For 11 crystals that contain tellurium, the table lists band gaps as calculated at the LDA level in ABINIT 10.8.3. The crystal structures were relaxed beforehand with PBE+D3(BJ). I did not calculate the mean atomic mass. It follows from the chemical formula.

| crystal | mean atomic mass (u) | band gap (eV) |
|---|---|---|
| TiTe2 (CdI2 type) | 101.0 | 0.000 |
| IrTe2 (CdI2 type) | 149.1 | 0.000 |
| ScSbTeSe2 (R3m) | 90.5 | 0.944 |
| NbWTe2Se2 (P3m1) | 115.0 | 0.000 |
| MoTeSe (R3m) | 100.8 | 0.523 |
| Sc2Te2Se (R3m) | 84.8 | 0.353 |
| TeO3 (C2/m) | 43.9 | 1.919 |
| ZrMoTeO8 (P3m1) | 40.3 | 3.007 |
| ReWTe2S2 (P-6m2) | 114.9 | 0.000 |
| WTeS (R3m) | 114.5 | 0.477 |
| TeSeO6 (C2) | 37.8 | 1.852 |

Among the 3 entries that contain oxygen, the band gap averages 2.259 eV. The remaining crystals average 0.287 eV. On the whole, the band gap falls as the mean atomic mass rises, though not for every pair. MoTeSe goes against this. Its mean atomic mass is higher than that of Sc2Te2Se (100.8 u against 84.8 u), yet its band gap is larger (0.523 eV against 0.353 eV).